Listed below are 10 crystals of space group C2/m that contain cobalt together with their bulk modulus and Poisson's ratio, as calculated in LAMMPS at the EAM level.

| crystal | bulk modulus (GPa) | Poisson's ratio |
|---|---|---|
| Fe5Co2 | 180.47 | 0.3200 |
| Co3Pd | 175.08 | 0.3545 |
| FeCo6Pt7 | 232.75 | 0.3726 |
| CoCu5 | 132.47 | 0.3240 |
| Co2NiPt | 193.62 | 0.3655 |
| Fe6Co | 175.49 | 0.3072 |
| CoNi2Pt3 | 218.19 | 0.3720 |
| Fe2Co5 | 160.47 | 0.3606 |
| Fe2CoNi3Pd2 | 150.42 | 0.3440 |
| FeCo2Pd | 181.62 | 0.3715 |

There is a tendency, rather than a strict rule, for a higher bulk modulus to accompany a higher Poisson's ratio. One case running against this is Fe5Co2, whose bulk modulus (180.47 GPa) exceeds that of Fe2Co5 (160.47 GPa) while its Poisson's ratio (0.3200) is lower than that of Fe2Co5 (0.3606). The highest bulk modulus in the table belongs to FeCo6Pt7, at 232.75 GPa, and the lowest to CoCu5, at 132.47 GPa.